We calculated the net spin moment per atom and density of states near the Fermi level of 8 films with (0001) faces with WC as implemented in FLEUR MaX-R8.1, and the table that follows reports the values obtained. The structures used here were not relaxed in the present calculations but had previously been relaxed with PBE.

```
crystal,crystal structure,film,net moment per atom (μB),DOS within 0.2 eV of the Fermi level (states/eV per atom)
Cr2CN(0001),P-3m1,8.1 Å,0.0,0.69
TiAg2(0001),–,"14 Å, Ti at the surface",0.3,0.89
Co(0001),hcp,18.1 Å,1.6,0.90
Fe2Ni2W(0001),–,"8 Å, W at the surface",0.8,1.11
CoCu2(0001),P-3m1,6.3 Å,0.5,1.13
Al3Fe2(0001),–,"12 Å, Fe at the surface",1.0,1.13
Fe2Ni2Ru(0001),–,"8 Å, Ru at the surface",1.7,1.19
Fe3Ni2(0001),–,"8 Å, Fe at the surface",2.0,1.35
```

The net spin moment per atom and the density of states near the Fermi level broadly rise together: crystals whose net spin moment per atom is larger usually also have a higher density of states near the Fermi level. Not all crystals follow the trend, as Co(0001) and CoCu2(0001) show. The net spin moment per atom is larger for Co(0001) (1.6 μB versus 0.5 μB), but the density of states near the Fermi level of Co(0001), 0.90 states/eV per atom, is lower than that of CoCu2(0001), 1.13 states/eV per atom. If only the 3 crystals that contain nickel are considered, the average net spin moment per atom is 1.5 μB, whereas the other crystals give an average of 0.7 μB. The calculated net spin moment per atom reaches its largest value for Fe3Ni2(0001), namely 2.0 μB, and its smallest for Cr2CN(0001), namely 0.0 μB.